**Calculated formation energy and density of crystals that contain indium**

Calculated values of the formation energy and density are reported here for 12 crystals that contain indium. All calculations were carried out in GPAW at the r2SCAN level.

| crystal | structure | formation energy (eV/atom) | density (g/cm³) |
|---|---|---|---|
| In4SbAsP2 | P-42m | -0.32 | 5.23 |
| ScInO3 | R-3 | -2.82 | 5.65 |
| Al3In5P8 | C2/m | -0.14 | 4.83 |
| In3AgSbAsSe2 | Pmm2 | -0.40 | 5.61 |
| In3CuSb2Se2 | P-4m2 | -0.36 | 5.69 |
| InAgS2 | I-42d | -0.59 | 4.84 |
| Li2InNi | F-43m | -0.20 | 5.31 |
| InI | zinc blende | -0.47 | 3.36 |
| InP | I4/mcm | 0.21 | 5.80 |
| Ti4AlInN2 | P-6m2 | -1.24 | 5.47 |
| GaInSe2 | I222 | -0.52 | 5.48 |
| GaInBi2 | P4/mmm | 0.16 | 9.16 |

No consistent trend of the density with the formation energy could be identified in the table. The lowest formation energy was calculated for ScInO3 and the highest for InP, with values of -2.82 eV/atom and 0.21 eV/atom respectively.